## On the densities of crystals of space group Immm

For 8 crystals of space group Immm we list here the densities, which were obtained from calculations with TM, carried out in VASP. The mean atomic mass is listed alongside the calculated values, although it follows simply from the composition given by the formula.

| crystal | density (g/cm³) | mean atomic mass (u) |
|---|---|---|
| NiCuAu2Sn2 | 12.12 | 126 |
| Hf3SnO8 | 8.69 | 65 |
| Hf3GeO8 | 8.68 | 61 |
| Hf3SiO8 | 8.50 | 58 |
| SiSnPb2O8 | 7.89 | 57 |
| Hf2SiSnO8 | 7.79 | 53 |
| SiGe2SnO8 | 5.93 | 35 |
| ScAl2N3 | 4.14 | 23 |

Indeed, if the crystals are sorted by mean atomic mass, they stand in exactly the same order as when sorted by density, without a single exception. Among these crystals the density is highest for NiCuAu2Sn2, at 12.12 g/cm³, and lowest for ScAl2N3, at 4.14 g/cm³.